Table of band gaps for crystals of space group P4/mmm

Using GPAW at the HSE06@PBE level, we calculated the band gaps of 7 crystals of space group P4/mmm. The results are tabulated below. The crystal structures were relaxed beforehand with PBE. Note on the mean atomic mass: it follows from the composition and is not an output of the calculations.

```
crystal     band gap (eV)  mean atomic mass (u)
CaZrAl2O6           3.626                  28.1
BaZrAl2O6           3.555                  37.9
Li2BrCl             6.640                  32.3
NaTlI2              2.805                 120.3
ZrSn2PbO6           2.476                  63.2
Li4PbSe2I2          1.457                  71.9
SrZrAl2O6           3.605                  32.9
```

Crystals with a higher mean atomic mass generally have a smaller band gap, although the trend is not without exceptions. The tendency does not hold for Li2BrCl and CaZrAl2O6. The mean atomic mass is 32.3 u for Li2BrCl and 28.1 u for CaZrAl2O6, while the band gap is 6.640 eV and 3.626 eV respectively, so the band gap of Li2BrCl is larger. The band gap ranges from 1.457 eV for Li4PbSe2I2 to 6.640 eV for Li2BrCl.